Calculations with r2SCAN+D4 in VASP give the minimum direct gaps of the 7 crystals that contain potassium shown in the table. The crystal structures were relaxed beforehand with PBEsol. The mean atomic mass column is derived from the formula of each crystal, not calculated.

| crystal | structure | mean atomic mass (u) | minimum direct gap (eV) |
|---|---|---|---|
| KAl2TlF8 | Cmmm | 37 | 6.49 |
| KClO4 | P4_2/nmc | 23 | 6.25 |
| K5BrCl4 | R-3m | 42 | 5.32 |
| K3SbS3 | R3c | 48 | 3.02 |
| KLaBrN | R3m | 68 | 2.84 |
| KBiS2 | R-3m | 78 | 2.12 |
| KCu3O2 | R-3m | 44 | 1.77 |

- As a rule, though not without exception, a crystal with a higher mean atomic mass has a smaller minimum direct gap.
- The trend does not hold for every pair. KLaBrN has the higher mean atomic mass (68 u against 44 u), yet its minimum direct gap is larger than that of KCu3O2 (2.84 eV against 1.77 eV).
- The minimum direct gap ranges from 1.77 eV for KCu3O2 to 6.49 eV for KAl2TlF8.